# A table of point defects in crystals that contain antimony and their maximum atomic spin moment and gap between filled and empty levels

Here are 7 point defects in crystals that contain antimony with their maximum atomic spin moment and gap between filled and empty levels. None of these numbers were measured. They come from LDA calculations run in SIESTA. The structures themselves were not relaxed here. That was done before, with PBE.

| crystal | crystal structure | defect | max. spin moment of an atom (μB) | gap between filled and empty levels (eV) |
|---|---|---|---|---|
| AlGaSbAs | R3m | As-on-Ga antisite, +0.8% biaxial strain in the (0001) plane, cell of 28 atoms | 0.0 | 0.00 |
| BaSrSb4O12 | P2/m | Sb vacancy (site 2 of 2), cell of 35 atoms | 0.8 | 0.06 |
| Ag3SbS3 | R3c | Si-doped, cell of 28 atoms | 0.5 | 0.10 |
| In4Sb3As | P-43m | As-on-In antisite, cell of 32 atoms | 0.0 | 0.00 |
| AlInSbP | Pmm2 | Sb vacancy, cell of 31 atoms | 0.2 | 0.00 |
| InSb | wurtzite | In-on-Sb antisite, cell of 36 atoms | 0.0 | 0.00 |
| Na3SbSe3 | P2_13 | Se-on-Sb antisite, cell of 28 atoms | 0.3 | 0.03 |

On average, the maximum atomic spin moment is 0.1 μB for the 3 crystals that contain indium, and 0.4 μB for the others. Sort the crystals by maximum atomic spin moment, and the gap between filled and empty levels mostly climbs along with it. The tendency does not hold for the Sb vacancy in BaSrSb4O12 and Si-doped Ag3SbS3. With 0.8 μB against 0.5 μB, the Sb vacancy in BaSrSb4O12 has the larger maximum atomic spin moment, but with 0.06 eV against 0.10 eV, its gap between filled and empty levels is smaller.